# Crystals of three elements compared by formation energies

We calculated the formation energies for 7 crystals of three elements, using r2SCAN in VASP 6.6.1, and collected the results in the table that follows. The mean atomic mass is just the formula worked out, not something the calculations produce.

```
crystal  structure  mean atomic mass (u)  formation energy (eV/atom)
CuPd2Sn       Pmmm                  98.8                     -0.3234
TiPbN2      P4/nmm                  70.8                     -0.7842
TiTaAl2       C2/m                  70.7                     -0.3777
Nb6PC5       P-31m                  54.0                     -0.5156
MoPO5         P4/n                  29.6                     -2.2853
NaNO3          R3m                  17.0                     -0.9830
NaHO        P2_1/m                  13.3                     -1.4566
```

Of all the crystals here, the formation energy is highest for CuPd2Sn (-0.3234 eV/atom) and lowest for MoPO5 (-2.2853 eV/atom). Looking across the table, a higher formation energy tends to come with a higher mean atomic mass. The tendency does not hold for every pair. TiTaAl2 has the higher formation energy (-0.3777 eV/atom against -0.7842 eV/atom for TiPbN2), yet its mean atomic mass of 70.7 u is lower than that of TiPbN2, at 70.8 u. Averaged over the 3 crystals that contain oxygen, the formation energy is -1.5750 eV/atom. For the remaining ones it is -0.5002 eV/atom.